Calculations with r2SCAN in the unnamed plane-wave code provided the maximum gap near the Fermi level and maximum atomic spin moment of 11 point defects in crystals that contain silicon, which are listed in the table below. Before these calculations, all structures were relaxed with PBE.

<table>
<tr><th>crystal</th><th>crystal structure</th><th>defect</th><th>max. gap near the Fermi level (eV)</th><th>max. spin moment of an atom (μB)</th></tr>
<tr><td>ZnAl6SiN8</td><td>Pm</td><td>Zn-on-N antisite (site 5 of 6), cell of 32 atoms</td><td>1.5</td><td>0.070</td></tr>
<tr><td>Si3N4</td><td>P31c</td><td>S-doped, cell of 28 atoms</td><td>2.4</td><td>0.096</td></tr>
<tr><td>VCoSi</td><td>half-Heusler</td><td>Si-on-V antisite, cell of 24 atoms</td><td>0.7</td><td>0.100</td></tr>
<tr><td>Si9Ge3N16</td><td>P1</td><td>N vacancy (site 3 of 16), cell of 27 atoms</td><td>1.5</td><td>0.103</td></tr>
<tr><td>Si5GeN8</td><td>I-4</td><td>Bi-doped, cell of 56 atoms</td><td>2.0</td><td>0.145</td></tr>
<tr><td>Si3Ge3N8</td><td>Cc</td><td>Sb-doped, cell of 28 atoms</td><td>1.3</td><td>0.149</td></tr>
<tr><td>Sc2Si2O7</td><td>C2/m</td><td>Sn-doped, cell of 55 atoms</td><td>2.5</td><td>0.185</td></tr>
<tr><td>SiO2</td><td>P1</td><td>N-doped, cell of 24 atoms</td><td>3.8</td><td>0.545</td></tr>
<tr><td>SiGeSnN4</td><td>Pm</td><td>V-doped, cell of 28 atoms</td><td>1.2</td><td>0.706</td></tr>
<tr><td>Si3Ge2SnN8</td><td>Pm</td><td>Ge vacancy (site 1 of 2), cell of 27 atoms</td><td>1.2</td><td>0.739</td></tr>
<tr><td>ZrHfSiGeO8</td><td>I-4</td><td>V-doped, cell of 48 atoms</td><td>1.3</td><td>0.958</td></tr>
</table>

The values in the table reveal no clear connection between maximum gap near the Fermi level and maximum atomic spin moment. The mean maximum atomic spin moment is 0.563 μB among the 3 crystals that contain oxygen and 0.264 μB among the others.